**Survey of Young's modulus and density across crystals of space group C2 that contain oxygen**

We consider 13 crystals of space group C2 that contain oxygen. Their Young's modulus and density were computed in LAMMPS 22 Jul 2025 at the rigid-ion Morse level and are listed below. The mean atomic mass is not a result of the calculations. It follows directly from the formula.

<table>
<tr><th>crystal</th><th>Young's modulus (GPa)</th><th>density (g/cm³)</th><th>mean atomic mass (u)</th></tr>
<tr><td>ZrSi2GeO8</td><td>17</td><td>3.0</td><td>29.00</td></tr>
<tr><td>Si3SnO8</td><td>38</td><td>3.1</td><td>27.58</td></tr>
<tr><td>Si6GeSnO16</td><td>39</td><td>2.9</td><td>25.66</td></tr>
<tr><td>SiO2</td><td>51</td><td>1.9</td><td>20.03</td></tr>
<tr><td>MgZn5O6</td><td>101</td><td>5.3</td><td>37.27</td></tr>
<tr><td>Mg3ZnGe4O12</td><td>104</td><td>4.5</td><td>31.04</td></tr>
<tr><td>Ca2SiGeSn2O10</td><td>121</td><td>4.7</td><td>36.14</td></tr>
<tr><td>Ca2ZnCoSi4O12</td><td>146</td><td>3.8</td><td>25.44</td></tr>
<tr><td>ZrTiGe4O12</td><td>152</td><td>4.2</td><td>34.53</td></tr>
<tr><td>SiSn3O8</td><td>164</td><td>5.7</td><td>42.68</td></tr>
<tr><td>ZnSi2SnO7</td><td>207</td><td>4.6</td><td>32.02</td></tr>
<tr><td>ZnSi2GeO7</td><td>210</td><td>4.4</td><td>27.83</td></tr>
<tr><td>Zr6TiGeO16</td><td>286</td><td>5.6</td><td>38.49</td></tr>
</table>

The Young's modulus reaches its maximum for Zr6TiGeO16 and its minimum for ZrSi2GeO8. The two values are 286 GPa and 17 GPa. On the whole, the density is higher where the Young's modulus is higher. This is a tendency, not a law. Compare ZrTiGe4O12 and MgZn5O6. The Young's modulus of ZrTiGe4O12 is higher, at 152 GPa against 101 GPa. Yet its density is lower: 4.2 g/cm³ against 5.3 g/cm³.